On the basal-plane phonon-limited hole mobility at 300 K, lattice parameter c and transverse speed of sound of crystals of space group R3m that contain sulfur

For 7 crystals of space group R3m that contain sulfur, the table gives the basal-plane phonon-limited hole mobility at 300 K, lattice parameter c and transverse speed of sound. The values come from calculations with PBEsol, carried out in Quantum ESPRESSO 7.5. Mobilities combine HSE06 bands (VASP) with GGA electron–phonon couplings (Quantum ESPRESSO).

```
crystal  basal-plane phonon-limited hole mobility at 300 K (cm²/(V s))    c (Å)  transverse speed of sound (km/s)
BeHgS2                                                           29.09  19.1746                             2.204
BeCdSeS                                                          75.11  19.2507                             2.420
CdZnS2                                                           44.65  19.5464                             2.264
MgCdS2                                                           26.75  19.8232                             2.235
Zn2TeS                                                          255.29  19.8522                             2.310
ZnCdSeS                                                          68.06  20.1377                             2.071
MgCdSeS                                                          22.24  20.3556                             2.001
```

Of all crystals in the table, Zn2TeS has the highest basal-plane phonon-limited hole mobility at 300 K, at 255.29 cm²/(V s). The lowest basal-plane phonon-limited hole mobility at 300 K belongs to MgCdSeS, at 22.24 cm²/(V s). As a rule, a higher basal-plane phonon-limited hole mobility at 300 K goes with a higher transverse speed of sound, though the rule need not hold for every pair. ZnCdSeS and MgCdS2 form an exception. The basal-plane phonon-limited hole mobility at 300 K of ZnCdSeS (68.06 cm²/(V s)) is higher than that of MgCdS2 (26.75 cm²/(V s)). Even so, the transverse speed of sound of ZnCdSeS (2.071 km/s) is lower than that of MgCdS2 (2.235 km/s).